## Band gap and effective electron mass across a set of crystals of space group R3 that contain germanium

Using SIESTA at the PBE level, we computed the band gap and effective electron mass of 8 crystals of space group R3 that contain germanium. The table collects these results. The crystal structures had been relaxed with PBEsol before these calculations. Unlike the other values, the mean atomic mass needs no calculation beyond the formula.

| crystal | mean atomic mass (u) | band gap (eV) | electron mass (mₑ) |
|---|---|---|---|
| Mg2SiGeO6 | 24.53 | 4.55 | 0.39 |
| Si3Ge3N8 | 29.59 | 3.01 | 0.38 |
| ZnCdSiGeO6 | 37.45 | 2.44 | 0.27 |
| Cd2SiGeO6 | 42.15 | 2.03 | 0.23 |
| ZnCdGe2O6 | 41.90 | 1.96 | 0.21 |
| ZnCdGeSnO6 | 46.51 | 1.52 | 0.19 |
| ZnCdGePbO6 | 55.36 | 0.58 | 0.14 |
| Os4Si3Ge | 114.73 | 0.45 | 1.69 |

Crystals with a higher mean atomic mass mostly have a smaller band gap, although this is a tendency rather than a strict rule. Cd2SiGeO6 and ZnCdGe2O6 go against this. The mean atomic mass is higher for Cd2SiGeO6 (42.15 u) than for ZnCdGe2O6 (41.90 u), whereas the band gap of Cd2SiGeO6, 2.03 eV, is larger than that of ZnCdGe2O6, 1.96 eV.

The band gap ranges from 0.45 eV for Os4Si3Ge to 4.55 eV for Mg2SiGeO6. The 5 crystals that contain silicon have a mean band gap of 2.50 eV, the others one of 1.35 eV. Keep in mind that band gaps calculated with PBE are usually smaller than measured ones. Whether all of these crystals can be made is not something these calculations can show, and some of them exist only on paper.